Calculated mean nearest-neighbour distance, effective electron mass and formation energy for crystals of three elements

Calculations with WC in SIESTA were carried out for 18 crystals of three elements, and the resulting mean nearest-neighbour distance, effective electron mass and formation energy are collected in the table.

| crystal | structure | mean nearest-neighbour distance (Å) | electron mass (mₑ) | formation energy (eV/atom) |
|---|---|---|---|---|
| Ca2Cl3F | Pmn2_1 | 2.5382 | 0.949 | −3.05 |
| TiSiO4 | I4_1md | 1.7956 | 1.821 | −2.92 |
| Mg3BeO4 | I-42m | 1.8099 | 0.342 | −2.65 |
| TaPO5 | P4/nmm | 1.6305 | 0.861 | −2.60 |
| NbPO5 | P4/nmm | 1.6182 | 1.820 | −2.49 |
| Sc5AlN6 | P-6m2 | 2.1058 | 0.421 | −2.07 |
| NbCuO3 | R-3c | 1.9827 | 0.499 | −2.07 |
| K3I2Br | P-3m1 | 3.4151 | 0.350 | −1.83 |
| Sc2GaN3 | I4/mmm | 2.1694 | 0.241 | −1.66 |
| KBiO2 | R-3m | 2.5242 | 0.326 | −1.42 |
| Sc4In3N7 | R-3m | 2.2628 | 0.686 | −1.31 |
| RbInS2 | I4/mcm | 2.7400 | 0.278 | −1.02 |
| Na5LiS6 | Amm2 | 2.5058 | 0.328 | −0.98 |
| Zn5Se4S | I-4m2 | 2.4308 | 0.105 | −0.62 |
| MgSnN2 | R-3m | 2.2500 | 0.149 | −0.56 |
| Na4HgSb2 | R-3m | 2.9618 | 0.166 | −0.36 |
| CuAg3I4 | P-43m | 2.6620 | 0.165 | −0.34 |
| Hg3PbTe4 | P-43m | 2.8489 | 0.188 | −0.11 |

Where a crystal has a higher formation energy than another, its effective electron mass is in most cases smaller. An exception is found for Sc4In3N7 and Mg3BeO4: Sc4In3N7 has the higher formation energy of the two (−1.31 eV/atom against −2.65 eV/atom), yet its effective electron mass is larger (0.686 mₑ against 0.342 mₑ).